### A table of substitution energy and distance to the site's neighbours for point defects in crystals that contain nitrogen

In this example we computed the substitution energy and distance to the site's neighbours of 17 point defects in crystals that contain nitrogen. Every calculation used MACE-MPA-0 and was run in MACE.

| crystal | crystal structure | defect | substitution energy (eV) | mean distance to neighbours (Å) |
|---|---|---|---|---|
| NbN | WC type | Co-doped, cell of 36 atoms | 3.1 | 2.2901 |
| Zr2Hf2CN3 | R3m | O-doped, cell of 32 atoms | −1.4 | 2.3540 |
| TaNbCN | P3m1 | B-doped, cell of 36 atoms | 0.1 | 2.2327 |
| AlGaInN3 | P3m1 | Ge-doped, cell of 24 atoms | 2.6 | 1.9585 |
| Si3N4 | P6_3/m | Rh-doped, cell of 42 atoms | 8.0 | 1.9478 |
| Si3Ge3N8 | P-6 | S-doped, cell of 28 atoms | 2.4 | 2.1881 |
| Hf3N4 | I-43d | Mg-doped, cell of 56 atoms | 3.5 | 2.3620 |
| YSc2N3 | Immm | Ba-doped, cell of 30 atoms | 6.0 | 2.5879 |
| AlGa2N3 | Cmc2_1 | Ge-doped, cell of 24 atoms | 3.0 | 1.9043 |
| YIn3N4 | Pm-3m | Se-doped, cell of 32 atoms | 1.5 | 2.6194 |
| Zr4Al2CN | P-3m1 | O-doped, cell of 32 atoms | −3.2 | 2.3231 |
| YN | P6_3/mmc | C-doped, cell of 48 atoms | 3.9 | 2.4157 |
| Al2GaN3 | P3m1 | Hg-doped, cell of 48 atoms | 6.7 | 2.1798 |
| MoN | P6_3/mmc | Pb-doped, cell of 32 atoms | 6.3 | 2.4102 |
| Al5GaN6 | P3m1 | Sc-doped, cell of 48 atoms | 0.2 | 2.0463 |
| Sc2GaN3 | I4/mmm | Zr-doped, cell of 30 atoms | −4.3 | 2.2318 |
| Cu2NF | P-4m2 | O-doped, cell of 32 atoms | −2.6 | 1.9477 |

- We looked for a trend between the distance to the site's neighbours and the substitution energy and did not find one in this table.
- A close look at Rh-doped Si3N4 and O-doped Cu2NF was useful. Their distance to the site's neighbours was almost equal, 1.9478 Å and 1.9477 Å, yet the substitution energy was 8.0 eV for Rh-doped Si3N4 and −2.6 eV for O-doped Cu2NF.
- It was also useful to average by group. For the 3 crystals that contain yttrium, the mean distance to the site's neighbours came to 2.5410 Å, compared with 2.1697 Å for the remaining crystals.
- The distance to the site's neighbours was largest for Se-doped YIn3N4 at 2.6194 Å and smallest for Ge-doped AlGa2N3 at 1.9043 Å.

In these calculations the defects carried no charge, and the energies assumed that atoms were exchanged with the pure elements.